The effective electron mass and band gap of crystals that contain bismuth

The following table contains the effective electron mass and band gap of 13 crystals that contain bismuth. These values were obtained by calculation with r2SCAN, run in VASP. These calculations were based on structures that had earlier been relaxed with PBE+D3(BJ).

| crystal | structure | electron mass (mₑ) | band gap (eV) |
|---|---|---|---|
| BiSbTe3 | P2/m | 0.11 | 0.342 |
| BiSb3Te2Se4 | Pm | 0.12 | 0.399 |
| Bi2Sb2Te3S3 | Cm | 0.15 | 0.444 |
| Bi2Sb2Te2SeS3 | Cm | 0.17 | 0.497 |
| Bi2Sb2TeSe2S3 | Cm | 0.18 | 0.627 |
| Bi2Sb2Se3S3 | Cm | 0.21 | 0.653 |
| Bi3SbS6 | R3m | 0.24 | 0.656 |
| BiSbS3 | P2_1/m | 0.22 | 0.692 |
| CuBiSCl2 | Cmcm | 0.46 | 0.852 |
| BiSeS | C2/m | 0.26 | 0.911 |
| BiTeF | P6_3mc | 0.28 | 1.220 |
| HgBiO2 | C2/m | 0.29 | 1.355 |
| BiAsF10 | P4/m | 1.23 | 2.712 |

Crystals with a larger effective electron mass tended to have a larger band gap as well. This tendency did not hold for CuBiSCl2 and BiTeF. Although CuBiSCl2 had the larger effective electron mass (0.46 mₑ against 0.28 mₑ), its band gap of 0.852 eV was smaller than the 1.220 eV of BiTeF.

Averaged over the 8 crystals that contain antimony, the effective electron mass was 0.17 mₑ, and over the remaining ones 0.50 mₑ. The effective electron mass ranged from 0.11 mₑ for BiSbTe3 to 1.23 mₑ for BiAsF10.